# Crystals of space group P-6m2: Fermi velocity, density and volume per atom

Using revPBE in GPAW, we obtained the Fermi velocity, density and volume per atom of 6 crystals of space group P-6m2. The table shows them. The mean atomic mass follows directly from the composition. It is not computed.

| crystal | mean Fermi velocity (×10⁵ m/s) | density (g/cm³) | volume per atom (Å³) | mean atomic mass (u) |
|---|---|---|---|---|
| W2SiC | 4.7 | 13.181 | 12.843 | 101.9 |
| W2SiB | 3.6 | 12.680 | 13.311 | 101.6 |
| W2SiGe | 4.5 | 12.342 | 15.755 | 117.1 |
| ZrWC2 | 3.0 | 10.420 | 11.916 | 74.8 |
| ZrMoN2 | 2.5 | 8.057 | 11.088 | 53.8 |
| NbVC2 | 3.9 | 6.792 | 10.261 | 42.0 |

Mean atomic mass and density mostly rise together. A higher mean atomic mass usually comes with a higher density. An exception is W2SiGe. Its mean atomic mass of 117.1 u is higher than the 101.9 u of W2SiC. Its density of 12.342 g/cm³ is lower than the 13.181 g/cm³ of W2SiC. More space per atom makes W2SiGe less dense than W2SiC. The volume per atom is 15.755 Å³ for W2SiGe and 12.843 Å³ for W2SiC. This more than offsets the heavier atoms of W2SiGe. W2SiC has the highest density, 13.181 g/cm³. NbVC2 has the lowest density, 6.792 g/cm³.

Densities from revPBE are usually slightly too low, because its volumes are slightly too large.